## Work function, density of states near the Fermi level and surface energy of films with (110) faces that contain calcium

Listed below are 6 films with (110) faces that contain calcium together with their work function, density of states near the Fermi level and surface energy. All values were obtained from PBEsol calculations performed in Quantum ESPRESSO.

```
crystal,crystal structure,film,work function (eV),DOS within 0.2 eV of the Fermi level (states/eV per atom),surface energy (J/m²)
CaHfZnIr(110),F-43m,7.0 Å,3.63,0.650,1.066
CaHg(110),CsCl type,15.8 Å,3.25,0.648,0.662
Ca(110),fcc,17.4 Å,2.86,1.368,0.592
BaCaSi4(110),C222_1,13.0 Å,2.77,0.335,0.769
BaSrCa8(110),P4/m,12.4 Å,2.75,1.342,0.569
BaCa(110),CsCl type,13.1 Å,2.47,1.680,0.408
```

The density of states near the Fermi level and the surface energy broadly move in opposite directions: where the density of states near the Fermi level is higher, the surface energy is usually lower. CaHfZnIr(110) and CaHg(110) run against the tendency: with a density of states near the Fermi level of 0.650 states/eV per atom against 0.648 states/eV per atom, CaHfZnIr(110) has the higher density of states near the Fermi level, whereas its surface energy, 1.066 J/m² against 0.662 J/m², is higher. CaHfZnIr(110) and CaHg(110) have nearly the same density of states near the Fermi level (0.650 states/eV per atom and 0.648 states/eV per atom) but clearly different values of the surface energy (1.066 J/m² and 0.662 J/m²). Within the table, the density of states near the Fermi level is highest for BaCa(110), at 1.680 states/eV per atom, and lowest for BaCaSi4(110), at 0.335 states/eV per atom.